# Calculated volume per atom and density of crystals of three elements

In this section I turn to 19 crystals of three elements. Their volume per atom and density, as listed below, come from calculations with PBEsol that I carried out in GPAW 26.7.0. The column of mean atomic masses stands apart from the others: its values follow from the composition alone.

```
crystal    structure  mean atomic mass (u)  volume per atom (Å³)  density (g/cm³)
Ba3SbAs        Pm-3m                   122                 45.60              4.4
Cd3Te2Se      P6_3mc                   112                 31.86              5.8
SnPb5Se6        C2/m                   136                 27.87              8.1
Na2PdAs2        Cmcm                    60                 22.22              4.5
GePb3C2         P3m1                   120                 21.88              9.1
TaVTe2          R-3m                   122                 19.16             10.6
Li2AuCl3        Cmcm                    53                 18.42              4.8
Si3Ge2C           Cm                    40                 17.10              3.9
LuCu2Si2      I4/mmm                    72                 14.88              8.0
Pd5Pt3Mo4         C2                   125                 14.66             14.2
Ti3V2Si3    P6_3/mcm                    41                 14.06              4.9
Cd2HgF6        P-3m1                    60                 13.38              7.4
CoNi3Si8        Pmmm                    38                 12.88              4.9
TiTaCu6         Pmm2                    76                 12.75              9.9
Zr2TaC3         Immm                    67                 12.02              9.2
LaPbB12       P4/mmm                    34                 10.31              5.5
MgSiO3           R-3                    20                  8.91              3.7
B2PN            P3m1                    17                  8.69              3.2
VCr2N3         P-6m2                    33                  8.03              6.8
```

A larger volume per atom goes, in most cases, with a higher mean atomic mass. I note an exception in Na2PdAs2 and Pd5Pt3Mo4. Although Na2PdAs2 has a larger volume per atom (22.22 Å³) than Pd5Pt3Mo4 (14.66 Å³), its mean atomic mass of 60 u is lower than the 125 u found for Pd5Pt3Mo4.